**Calculated density and lattice parameter a for crystals of the CsCl type**

Using VASP with r2SCAN, we calculated the density and lattice parameter a of 9 crystals of the CsCl type. The table summarises these values. The mean atomic mass is not a calculated result. It follows directly from the chemical formula.

| crystal | mean atomic mass (u) | density (g/cm³) | a (Å) |
|---|---|---|---|
| NaCl | 29.22 | 2.37 | 3.45 |
| YHg | 144.75 | 9.46 | 3.70 |
| VSi | 39.51 | 5.09 | 2.95 |
| TiO | 31.93 | 5.84 | 2.63 |
| InAs | 94.87 | 7.11 | 3.54 |
| BaNa | 80.16 | 2.52 | 4.73 |
| GaGe | 71.18 | 6.43 | 3.32 |
| BePd | 57.72 | 8.59 | 2.82 |
| RbZn | 75.42 | 3.03 | 4.36 |

There is a general tendency for the mean atomic mass to be higher in crystals whose lattice parameter a is larger. Compare NaCl with BePd. Although the lattice parameter a of NaCl (3.45 Å) is larger than that of BePd (2.82 Å), the mean atomic mass of NaCl (29.22 u) is lower than that of BePd (57.72 u). BaNa has the largest lattice parameter a of the table, 4.73 Å. At the other end is TiO, with 2.63 Å.